# Effective hole mass, mean nearest-neighbour distance and minimum direct gap computed for crystals of four elements

The table below lists the effective hole mass, mean nearest-neighbour distance and minimum direct gap of 11 crystals of four elements, calculated with PBE+D3(BJ) in VASP.

| crystal | structure | hole mass (mₑ) | mean nearest-neighbour distance (Å) | minimum direct gap (eV) |
|---|---|---|---|---|
| Ga2In2TeSe3 | Cm | 0.120 | 2.56 | 0.32 |
| Ga8Te2Se5S | Pm | 0.201 | 2.47 | 0.57 |
| Na2Tl2Br2O | I4/mmm | 0.551 | 2.50 | 0.72 |
| Ga7InSe7S | P3m1 | 0.236 | 2.47 | 0.77 |
| Al4Te2SeS | Cm | 0.391 | 2.46 | 1.16 |
| LuNbP2I2 | Pm | 0.961 | 2.62 | 1.16 |
| NaAuICl | Pmm2 | 1.111 | 2.65 | 1.28 |
| LaBiSe2Cl2 | P4mm | 1.142 | 2.85 | 1.37 |
| CaMg2HgO4 | R3m | 1.407 | 2.23 | 1.44 |
| AlGaIn2O6 | R3 | 1.689 | 1.97 | 2.24 |
| ZnCdBr2Cl2 | Cm | 1.129 | 2.57 | 3.27 |

Plotting the effective hole mass against the mean nearest-neighbour distance for these entries gives no recognizable trend.

Calculations of this type do not establish that all of these crystals can be made, and some have never been more than a model.